Calculated net spin moments per atom of crystals of space group C2/m

The table lists the net spin moments per atom of 16 crystals of space group C2/m, as calculated at the r2SCAN level with VASP 6.6.1. The crystal structures had been relaxed beforehand with PBE+U. The mean atomic mass was determined from the formula of each crystal, not from the calculations.

| crystal | mean atomic mass (u) | net moment per atom (μB) |
|---|---|---|
| Cs2Ga2Co2O7 | 48.9 | 0.00 |
| Li3Co4BiO8 | 37.1 | 0.00 |
| CaMn2Fe2O8 | 30.0 | 0.00 |
| RbCoS2O8 | 28.0 | 0.00 |
| Cs2Sc2Co2O7 | 45.0 | 0.00 |
| LuCr3Fe4O12 | 37.3 | 0.15 |
| KFe2O3 | 33.1 | 0.17 |
| Na5Cr2F13 | 23.3 | 0.20 |
| Ti2MnCuF11 | 28.2 | 0.33 |
| Na3LiCr2O6 | 23.0 | 0.33 |
| CrCuSO5 | 28.4 | 0.38 |
| Rb2Ta4Fe2O13 | 57.8 | 0.38 |
| Li3FeCo2O6 | 24.2 | 0.42 |
| RbMn3NiO8 | 33.6 | 0.77 |
| KMn4O8 | 29.8 | 1.00 |
| VMn5Ni2O12 | 31.8 | 1.20 |

No clear relation between the net spin moment per atom and the mean atomic mass is apparent in this table. The mean net spin moment per atom is 0.66 μB for the 5 crystals that contain manganese and 0.18 μB for those that do not.